Results for crystals of three elements: Young's modulus, elastic constant C44 and volume per atom

Using the unnamed code at the PBEsol level, we obtain the Young's modulus, elastic constant C44 and volume per atom of 8 crystals of three elements, listed in the table. We compute the mean atomic mass from the formula rather than from the simulations.

| crystal | structure | mean atomic mass (u) | Young's modulus (GPa) | C44 (GPa) | volume per atom (Å³) |
|---|---|---|---|---|---|
| SrCaF4 | P4/mmm | 33.95 | 95.5 | 30 | 14.58 |
| VMo3N4 | P-6m2 | 49.35 | 537.4 | 168 | 9.52 |
| VW2N3 | R32 | 76.77 | 590.1 | 200 | 9.51 |
| InCd2N | R-3m | 88.41 | 70.3 | 27 | 18.24 |
| MgZn4Te5 | I-4m2 | 92.38 | 53.1 | 25 | 28.94 |
| Fe2PtSn | F-43m | 106.37 | 91.9 | 81 | 14.57 |
| In3Bi2P | P3m1 | 132.23 | 42.2 | 15 | 33.44 |
| MgSn2Bi2 | R-3m | 135.94 | 50.1 | 28 | 29.29 |

The Young's modulus is highest for VW2N3, at 590.1 GPa, and lowest for In3Bi2P, at 42.2 GPa. The table shows a tendency for the volume per atom to decrease as the Young's modulus increases. A case that does not fit is the comparison of SrCaF4 (Young's modulus 95.5 GPa, volume per atom 14.58 Å³) with Fe2PtSn (Young's modulus 91.9 GPa, volume per atom 14.57 Å³), where the higher Young's modulus is accompanied by a larger volume per atom. The mean Young's modulus is 399.3 GPa among the 3 crystals that contain nitrogen and 66.6 GPa among the others.